Indium-doped crystals: distance to the site's neighbours, change in volume per atom and substitution energy

Calculated with PBEsol in the unnamed code, the distance to the site's neighbours, change in volume per atom and substitution energy of 10 indium-doped crystals are collected in the table below.

```json
[
  {"crystal": "Ba2ZrTiO6", "crystal structure": "Pmm2", "defect": "In-doped, cell of 40 atoms", "mean distance to neighbours (Å)": 2.153, "change in volume (%)": 1.894, "substitution energy (eV)": 6.49},
  {"crystal": "GaCo", "crystal structure": "CsCl type", "defect": "In-doped, cell of 32 atoms", "mean distance to neighbours (Å)": 2.545, "change in volume (%)": 1.811, "substitution energy (eV)": 1.32},
  {"crystal": "WSiGe", "crystal structure": "C2/m", "defect": "In-doped, cell of 36 atoms", "mean distance to neighbours (Å)": 2.742, "change in volume (%)": 1.244, "substitution energy (eV)": 1.31},
  {"crystal": "TiZnO3", "crystal structure": "R3c", "defect": "In-doped, cell of 40 atoms", "mean distance to neighbours (Å)": 2.171, "change in volume (%)": 1.361, "substitution energy (eV)": 1.20},
  {"crystal": "Si5Ge", "crystal structure": "P-3m1", "defect": "In-doped, cell of 48 atoms", "mean distance to neighbours (Å)": 2.514, "change in volume (%)": 0.884, "substitution energy (eV)": 1.17},
  {"crystal": "SiGe6C", "crystal structure": "P3m1", "defect": "In-doped, cell of 32 atoms", "mean distance to neighbours (Å)": 2.529, "change in volume (%)": 1.289, "substitution energy (eV)": 0.97},
  {"crystal": "Ge3Sn", "crystal structure": "P-3m1", "defect": "In-doped, cell of 32 atoms", "mean distance to neighbours (Å)": 2.709, "change in volume (%)": 1.215, "substitution energy (eV)": 0.57},
  {"crystal": "Cu2O", "crystal structure": "Pn-3m", "defect": "In-doped, cell of 48 atoms", "mean distance to neighbours (Å)": 2.318, "change in volume (%)": 2.423, "substitution energy (eV)": 0.04},
  {"crystal": "PbO2", "crystal structure": "Pbcn", "defect": "In-doped, cell of 24 atoms", "mean distance to neighbours (Å)": 2.171, "change in volume (%)": -0.091, "substitution energy (eV)": -0.04},
  {"crystal": "Mg2Zn2SiGeS8", "crystal structure": "C2/m", "defect": "In-doped, cell of 28 atoms", "mean distance to neighbours (Å)": 2.578, "change in volume (%)": 2.214, "substitution energy (eV)": -0.23}
]
```

- The distance to the site's neighbours ranges from 2.153 Å for In-doped Ba2ZrTiO6 to 2.742 Å for In-doped WSiGe.
- The distance to the site's neighbours gives no clear indication of the substitution energy here.
- Of the entries, 4 contain oxygen, and their mean distance to the site's neighbours is 2.203 Å, compared with 2.603 Å for the remaining crystals.

Defect energies here refer to neutral defects, with atoms exchanged with the pure elements.